**Computed bulk modulus, formation energy and Young's modulus across crystals that contain tantalum**

For 12 crystals that contain tantalum, the bulk modulus, formation energy and Young's modulus were calculated with SevenNet-l3i5 using SevenNet 0.13.0, and the results are collected in the following table.

```
crystal        structure  bulk modulus (GPa)  formation energy (eV/atom)  Young's modulus (GPa)
LuTaO4              Pnc2              130.24                       -3.26                  132.4
LaScTa2O8             Cm               84.06                       -3.15                  104.6
HfTiTaNbO8          Cmm2              195.20                       -2.88                  199.7
Mg4Ta2O9            P321               91.78                       -2.71                  115.6
TaNb2VP4              Cm              195.09                       -0.92                  243.8
TaNb5As2P4          Imm2              181.05                       -0.87                  235.6
Hf2Ta3C5            R-3m              291.64                       -0.82                  413.2
Ti2Ta4C3N3         P-62m              286.23                       -0.79                  358.4
Ti2Ta3NbC6            Pm              294.97                       -0.75                  437.0
TiTaNbC3            Imm2              298.90                       -0.74                  447.4
HfTi4Ta5Si6         Amm2              178.94                       -0.73                  194.6
TaNbIr4Mo2Si4         Pm              225.44                       -0.72                  167.8
```

At one end of the range lies TiTaNbC3, with a bulk modulus of 298.90 GPa. At the other lies LaScTa2O8, with 84.06 GPa. On the whole, a higher bulk modulus goes with a higher Young's modulus in this table. TaNbIr4Mo2Si4 and TaNb5As2P4 run against this tendency: the bulk modulus of TaNbIr4Mo2Si4 is higher (225.44 GPa against 181.05 GPa), yet its Young's modulus is lower (167.8 GPa against 235.6 GPa). Averaged over the 4 crystals that contain carbon, the bulk modulus is 292.94 GPa. For the remaining crystals the mean is 160.22 GPa.

Whether all of these crystals can actually be made is not shown by calculations of this kind, and some of them exist only on paper.